**Crystals of space group P6_3mc: volume per atom and band gap**

Using PBE in GPAW, I worked out the volume per atom and band gap for 12 crystals of space group P6_3mc, and these calculated values make up the table below.

| crystal | volume per atom (Å³) | band gap (eV) |
|---|---|---|
| FeBC | 8.1 | 0.00 |
| Zn2TeS | 24.6 | 0.29 |
| SiGe6O8 | 16.9 | 2.76 |
| AlGaCO | 10.9 | 0.66 |
| Si2GeC | 15.6 | 0.00 |
| GaCuBiI | 31.5 | 0.00 |
| ZnS | 20.2 | 2.04 |
| GaIn2As3 | 27.6 | 0.00 |
| AlInCO | 12.6 | 0.30 |
| ScAlCO | 11.8 | 1.25 |
| VSiC2 | 11.1 | 0.00 |
| NaSnP | 26.1 | 0.59 |

For the 4 crystals that contain oxygen, the average band gap comes to 1.24 eV, against 0.36 eV for the remaining crystals. No clear trend links the band gap to the volume per atom in this set of results.

The band gaps here come from PBE, which usually underestimates them compared with measurement.